# Results for crystals that contain carbon: densities of states near the Fermi level

This entry gives the calculated densities of states near the Fermi level for 13 crystals that contain carbon, obtained with PBE in the unnamed code. The formula of each crystal fixes its mean atomic mass, so this column is not a calculated result. Such calculations do not reveal whether each of these crystals can be made. A few of them exist only on paper.

```
crystal      structure  mean atomic mass (u)  DOS within 0.2 eV of the Fermi level (states/eV per atom)
Ge2SnPb3C2        P3m1                 113.7                                                       0.24
ErNbInC         P6_3mc                  96.7                                                       0.94
Hf2Nb4C3          C2/m                  85.0                                                       0.63
TaMoCN            P3m1                  75.7                                                       0.28
TiWSiC             R3m                  68.0                                                       0.74
Si4Ge4PbC         Imm2                  62.2                                                       0.14
SnGeSiC           Pmm2                  57.9                                                       0.37
Al2Fe3Mo3C2      P-4m2                  53.3                                                       0.81
Nb2CN             Pmm2                  53.0                                                       0.55
Zr2Si3Ge3C2        R3m                  50.9                                                       0.61
ZrSi2SnC2         Imm2                  48.4                                                       0.52
Si3Ge2SnC2          Pm                  46.5                                                       0.26
Nb2V2CN3            Cm                  42.7                                                       0.47
```

No clear pattern connects the mean atomic masses in this table with the densities of states near the Fermi level. A mean density of states near the Fermi level of 0.32 states/eV per atom holds for the 5 crystals that contain germanium, against 0.62 states/eV per atom for the rest. At 0.94 states/eV per atom, the density of states near the Fermi level of ErNbInC is the highest in the table. The lowest density of states near the Fermi level belongs to Si4Ge4PbC, with 0.14 states/eV per atom.